# Calculated surface energy and mean nearest-neighbour distance of films that contain selenium

We calculated the surface energy and mean nearest-neighbour distance of 7 films that contain selenium with PBEsol, using VASP. The values are collected below.

\begin{tabular}{lrrrr}
\hline
crystal & crystal structure & film & surface energy (J/m²) & mean nearest-neighbour distance (Å) \\
\hline
Zn5SeS4(11-20) & R3m & 3.8 Å & 0.381 & 2.252 \\
Mg3Hg2SeS4(11-20) & R3m & 4.1 Å & 0.356 & 2.413 \\
TlAuSe2(100) & I-4m2 & 3.7 Å & 0.269 & 2.549 \\
Bi2Se3(100) & Pnma & 5.8 Å & 0.142 & 2.746 \\
Zn3SeS2(11-20) & P3m1 & 3.9 Å & 0.376 & 2.264 \\
Sb4Te3Se3(010) & C2/m & 4.1 Å & 0.250 & 2.635 \\
Mg3TeSeS(11-20) & P3m1 & 10.6 Å & 0.404 & 2.508 \\
\hline
\end{tabular}

There is a general tendency for the surface energy to be lower in crystals where the mean nearest-neighbour distance is larger. Mg3TeSeS(11-20) goes against this tendency. Its mean nearest-neighbour distance is larger than that of Zn3SeS2(11-20) (2.508 Å against 2.264 Å), yet its surface energy is higher (0.404 J/m² against 0.376 J/m²).